# Maximum gap near the Fermi level and maximum atomic spin moment of point defects in crystals that contain sulfur

We report here the maximum gap near the Fermi level and maximum atomic spin moment of 11 point defects in crystals that contain sulfur, as calculated at the r2SCAN+rVV10 level in VASP. Structural relaxation had been performed separately, using r2SCAN+D3(BJ), before the properties were calculated.

```
crystal  crystal structure                              defect  max. gap near the Fermi level (eV)  max. spin moment of an atom (μB)
Sb2S3                 Pnma          Bi-doped, cell of 40 atoms                                0.40                             0.359
Bi2S3                 R-3m                            4.76% Sb                                0.40                             0.156
SbSI                  Pnma          Ge-doped, cell of 24 atoms                                1.05                             0.227
BiSI                  Pnma  Bi-on-S antisite, cell of 24 atoms                                0.85                             0.250
Sn4SeS7               P3m1          As-doped, cell of 36 atoms                                0.35                             0.289
SnSeS               P2_1/m           P-doped, cell of 24 atoms                                0.48                             0.283
BiSBr                 Pnma          Se-doped, cell of 24 atoms                                1.23                             0.485
Ga3InS4               P3m1           P-doped, cell of 32 atoms                                1.08                             0.181
SnS2                  R-3m          Rh-doped, cell of 36 atoms                                1.09                             0.185
GaS                   R-3m          Ge-doped, cell of 28 atoms                                1.11                             0.168
W2Se3S                P3m1          Bi-doped, cell of 24 atoms                                0.27                             0.222
```

The data show no consistent trend linking the maximum atomic spin moment to the maximum gap near the Fermi level.